Computed electron affinity, mean nearest-neighbour distance and band gap for films with (11-20) faces that contain oxygen

Using SIESTA with PBE, I obtained the electron affinity, mean nearest-neighbour distance and band gap of 14 films with (11-20) faces that contain oxygen, listed in the table below.

| crystal | crystal structure | film | electron affinity (eV) | mean nearest-neighbour distance (Å) | band gap (eV) |
|---|---|---|---|---|---|
| CsKO(11-20) | – | 8 Å, K at the surface | 0.305 | 2.5132 | 0.842 |
| ZnO(11-20) | wurtzite | 8.2 Å | 4.344 | 1.9478 | 1.581 |
| BeO(11-20) | wurtzite | 10.8 Å | 1.341 | 1.6175 | 6.452 |
| LaYCu2O4(11-20) | – | 8 Å, Y at the surface | 2.041 | 1.9355 | 2.298 |
| LaInCu2O4(11-20) | – | 8 Å, In at the surface | 3.795 | 1.9445 | 1.266 |
| CsRbO(11-20) | – | 8 Å, Rb at the surface | 0.347 | 2.5880 | 0.735 |
| LaCuO2(11-20) | R-3m | 3.8 Å | 1.498 | 1.9229 | 2.578 |
| LiTaO3(11-20) | R3c | 5.1 Å | 2.362 | 1.8840 | 3.816 |
| LaAlCu2O4(11-20) | – | 8 Å, Al at the surface | 3.297 | 1.9377 | 2.111 |
| ScInCdO4(11-20) | R3m | 3.5 Å | 3.988 | 2.0731 | 1.821 |
| BaSr2CaO4(11-20) | – | 8 Å, Ca at the surface | 0.553 | 2.3684 | 2.208 |
| Cs2O(11-20) | – | 8 Å, Cs at the surface | 0.402 | 2.6454 | 0.948 |
| Tl2CO(11-20) | P3m1 | 3.8 Å | 4.939 | 2.2335 | 0.201 |
| YScO3(11-20) | P3m1 | 7.1 Å | 1.116 | 2.0741 | 3.232 |

- Crystals with a larger mean nearest-neighbour distance tend to have a smaller band gap, although the trend is not without exceptions.
- This does not hold for BaSr2CaO4(11-20) and LaInCu2O4(11-20). Although the mean nearest-neighbour distance of BaSr2CaO4(11-20) is larger (2.3684 Å compared with 1.9445 Å), its band gap of 2.208 eV is larger than the 1.266 eV of LaInCu2O4(11-20).
- The mean nearest-neighbour distance ranges from 1.6175 Å for BeO(11-20) to 2.6454 Å for Cs2O(11-20).